The table lists effective hole mass, effective electron mass and density for 7 crystals that contain tellurium. All values were calculated with rev-vdW-DF2 in VASP.

| crystal | structure | hole mass (mₑ) | electron mass (mₑ) | density (g/cm³) |
|---|---|---|---|---|
| W2Mo2Te3Se5 | P3m1 | 1.354 | 0.7 | 8.3 |
| Mo4TeS7 | R3m | 0.933 | 0.7 | 5.4 |
| Mo4Te4Se3S | Cm | 1.816 | 0.6 | 7.1 |
| CaTe | rock salt | 0.317 | 0.4 | 4.4 |
| Bi4Te3O3 | R3m | 0.190 | 0.2 | 8.7 |
| PbTe | Cmcm | 0.173 | 0.2 | 8.2 |
| SnPbTeS | Amm2 | 0.193 | 0.1 | 6.8 |

The highest density belongs to Bi4Te3O3 (8.7 g/cm³), and the lowest density to CaTe (4.4 g/cm³). In this table the density neither rises nor falls with the effective hole mass in any clear way. In effective hole mass, Bi4Te3O3 and SnPbTeS are close, at 0.190 mₑ and 0.193 mₑ. In density they are far apart, at 8.7 g/cm³ and 6.8 g/cm³.